Crystals of space group R3m that contain phosphorus and their formation energy, density, lattice parameter a and band gap

So what we're looking at is formation energy, density, lattice parameter a and band gap for 9 crystals of space group R3m that contain phosphorus, all calculated with PBE+D3(BJ) in CP2K 2026.2.

| crystal | formation energy (eV/atom) | density (g/cm³) | a (Å) | band gap (eV) |
|---|---|---|---|---|
| GaAlP2 | -0.52 | 3.244 | 3.86 | 1.61 |
| AlGa3P4 | -0.49 | 3.674 | 3.86 | 1.63 |
| Ga3SbP4 | -0.15 | 4.188 | 3.86 | 0.00 |
| CdGeP2 | 0.05 | 4.430 | 4.03 | 0.00 |
| In2AsP | -0.20 | 5.103 | 4.26 | 0.00 |
| CdSnAsP | -0.02 | 5.132 | 4.27 | 0.00 |
| Ga2In3As4P | -0.22 | 5.210 | 4.18 | 0.00 |
| In5Sb3AsP | -0.06 | 5.416 | 4.49 | 0.00 |
| CdSnBiP | 0.05 | 6.258 | 4.44 | 0.00 |

There's a tendency here. Where the density is higher, the lattice parameter a is usually larger as well. Not every crystal fits, though. Ga2In3As4P has a density of 5.210 g/cm³ against 5.103 g/cm³ for In2AsP, but its lattice parameter a, at 4.18 Å, is smaller than the 4.26 Å of In2AsP.

Among these crystals, CdSnBiP has the highest density, 6.258 g/cm³, while GaAlP2 has the lowest, 3.244 g/cm³. Take the 4 crystals that contain gallium. Their mean density is 4.079 g/cm³. For the remaining crystals it's 5.268 g/cm³.

Calculations of this kind do not show whether all of these crystals can be made, and some of them exist only on paper.